The following 15 crystals of space group P3m1 are listed with their mean nearest-neighbour distance, c-axis Drude plasma energy and basal-plane phonon-limited resistivity at 300 K, as calculated in the unnamed code with PBEsol.

| crystal | mean nearest-neighbour distance (Å) | c-axis Drude plasma energy (eV) | basal-plane phonon-limited resistivity at 300 K (μΩ cm) |
|---|---|---|---|
| Ta2NbCN2 | 2.21 | 1.5 | 13 |
| InAgAuSn | 2.80 | 6.0 | 9 |
| InAuPtSn | 2.73 | 5.0 | 8 |
| AgRh2Ru | 2.63 | 4.3 | 16 |
| CuPdSnSb | 2.66 | 6.0 | 10 |
| Al2RhIr | 2.50 | 3.6 | 12 |
| AlNiRh | 2.46 | 3.5 | 8 |
| Al2CuAg | 2.62 | 6.6 | 9 |
| Zr2TaC2N | 2.25 | 5.0 | 30 |
| HfTaCN | 2.25 | 5.0 | 32 |
| Cu2AgIr | 2.57 | 5.6 | 9 |
| In3AsN2 | 2.23 | 1.5 | 50 |
| HfNbN | 2.20 | 2.9 | 39 |
| TaNb2MoC2 | 2.15 | 4.1 | 23 |
| NbVCO | 2.11 | 2.7 | 29 |

- In most cases, the larger the mean nearest-neighbour distance, the higher the c-axis Drude plasma energy.
- Against the tendency: mean nearest-neighbour distance 2.73 Å for InAuPtSn and 2.62 Å for Al2CuAg, c-axis Drude plasma energy 5.0 eV and 6.6 eV. The c-axis Drude plasma energy of InAuPtSn is thus lower despite its larger mean nearest-neighbour distance.
- The same departure occurs for In3AsN2 relative to TaNb2MoC2: with mean nearest-neighbour distance at 2.23 Å against 2.15 Å, the c-axis Drude plasma energy of In3AsN2 is lower, at 1.5 eV against 4.1 eV.
- The mean nearest-neighbour distance of AgRh2Ru (2.63 Å) is close to that of Al2CuAg (2.62 Å). Their c-axis Drude plasma energies differ clearly: 4.3 eV against 6.6 eV.
- Of the crystals listed, 3 contain copper. Their mean c-axis Drude plasma energy is 6.1 eV, against 3.8 eV for the others.